### Point defects in crystals that contain magnesium: maximum shift of a host atom and outward shift of the neighbours

This table holds calculated maximum shift of a host atom and outward shift of the neighbours for 13 point defects in crystals that contain magnesium. The method was MACE-MPA-0, and the program MACE.

```
crystal    crystal structure                                      defect  max. shift of a host atom (Å)  mean outward shift of neighbours (Å)
MgCdSn2O6                 R3  Sn vacancy (site 2 of 2), cell of 39 atoms                          0.345                                   0.2
MgZn7O8                   Cm  Zn vacancy (site 1 of 5), cell of 31 atoms                          0.291                                   0.2
SrMg2Sb2               P-3m1         Sb-on-Mg antisite, cell of 30 atoms                          0.147                                   0.1
MgZn2O3                 C2/m  Zn vacancy (site 2 of 2), cell of 23 atoms                          0.121                                   0.1
MgNiO2                  R-3m                 O vacancy, cell of 27 atoms                          0.144                                   0.1
Mg2TiGeO6                 R3   O vacancy (site 1 of 2), cell of 39 atoms                          0.216                                   0.1
Li3Mg3Hg2              P-6m2         Mg-on-Li antisite, cell of 24 atoms                          0.070                                   0.0
Mg4MnO5                 R-3m   O vacancy (site 2 of 3), cell of 39 atoms                          0.035                                   0.0
LiMgVO4                 Cmcm         Mg-on-Li antisite, cell of 28 atoms                          0.106                                   0.0
MgSiN2                 I-42d                 N vacancy, cell of 31 atoms                          0.062                                  -0.1
MgZn                P6_3/mmc                Zn vacancy, cell of 35 atoms                          0.292                                  -0.2
MgZn3O4                 P3m1   O vacancy (site 1 of 4), cell of 31 atoms                          0.281                                  -0.2
Mg4SiGeO8               P3m1   O vacancy (site 1 of 4), cell of 27 atoms                          0.240                                  -0.2
```

Within this set, the outward shift of the neighbours gives no clear indication of the maximum shift of a host atom. Averaged over the 4 crystals that contain zinc, the maximum shift of a host atom is 0.246 Å, against 0.152 Å for the remaining crystals. Of all entries, the Sn vacancy in MgCdSn2O6 has the largest maximum shift of a host atom (0.345 Å) and the O vacancy in Mg4MnO5 the smallest (0.035 Å).